Results for crystals that contain nitrogen: maximum zone-centre phonon frequency without LO shift and mean nearest-neighbour distance

The table covers 11 crystals that contain nitrogen. Their maximum zone-centre phonon frequency without LO shift and mean nearest-neighbour distance were obtained from calculations with SevenNet-0 in SevenNet 0.13.0. Unlike the other columns, the mean atomic mass does not come from the calculations but from the formula.

| crystal | mean atomic mass (u) | max. phonon at Γ, no LO shift (cm⁻¹) | mean nearest-neighbour distance (Å) |
|---|---|---|---|
| Ta6CN2 (P312) | 125 | 549 | 2.171 |
| HfW2MoN2 (P4mm) | 112 | 673 | 2.136 |
| La2AsN (P4/nmm) | 92 | 472 | 2.565 |
| TiW2CN2 (P-6m2) | 76 | 723 | 2.182 |
| HfTiTaN3 (Imm2) | 75 | 470 | 2.192 |
| VWN2 (P-3m1) | 66 | 603 | 2.118 |
| TaZn2N3 (C2/m) | 59 | 655 | 2.133 |
| K5I2N (P4/mmm) | 58 | 201 | 3.261 |
| InBN2 (P-4m2) | 38 | 802 | 1.801 |
| YAlN2 (P4/mmm) | 36 | 590 | 2.299 |
| Sc6AlInN8 (C2/m) | 33 | 613 | 2.189 |

Across the table, the mean nearest-neighbour distance largely falls as the maximum zone-centre phonon frequency without LO shift rises. TiW2CN2 has a higher maximum zone-centre phonon frequency without LO shift than VWN2, 723 cm⁻¹ against 603 cm⁻¹, but a larger mean nearest-neighbour distance, 2.182 Å against 2.118 Å. This runs against the trend. The highest maximum zone-centre phonon frequency without LO shift belongs to InBN2 and the lowest maximum zone-centre phonon frequency without LO shift to K5I2N.